Crystals that contain magnesium: Poisson's ratio and mean nearest-neighbour distance

Listed below are Poisson's ratio and mean nearest-neighbour distance of 16 crystals that contain magnesium. All values were calculated with PET-MAD-S 1.6 using UPET.

| crystal | Poisson's ratio | mean nearest-neighbour distance (Å) |
|---|---|---|
| Sr3CaMg8 (P3m1) | 0.2259 | 3.369 |
| K2MgF4 (I4/mmm) | 0.2615 | 2.169 |
| MgHfZn4 (Pmma) | 0.2641 | 2.677 |
| MgZn3Si2Sn2N8 (C2) | 0.2702 | 1.870 |
| MgSnTeC (R3m) | 0.2844 | 2.324 |
| K2CaMgF6 (Fm-3m) | 0.2858 | 2.197 |
| CaMgBiF (P4/nmm) | 0.2860 | 2.661 |
| La4Mg3Zn (Im-3m) | 0.3059 | 3.403 |
| MgPtSe2 (C2/m) | 0.3267 | 2.551 |
| Mg5TeS4 (R3m) | 0.3345 | 2.477 |
| Mg4CdSe5 (R3m) | 0.3381 | 2.583 |
| Mg4Te2SeS (Pm) | 0.3455 | 2.581 |
| MgCd5TeSe5 (Cm) | 0.3457 | 2.644 |
| MgZn2Cd3S6 (P3m1) | 0.3541 | 2.422 |
| MgCdHg2S4 (Pmm2) | 0.3810 | 2.506 |
| MgHg4S5 (I-4m2) | 0.3860 | 2.535 |

MgHg4S5 has the highest Poisson's ratio in the table, 0.3860. The lowest belongs to Sr3CaMg8, with 0.2259. In these data, mean nearest-neighbour distance does not follow Poisson's ratio in any clear way. For the 5 crystals that contain sulfur, the Poisson's ratio averages 0.3602. The remaining crystals average 0.2904.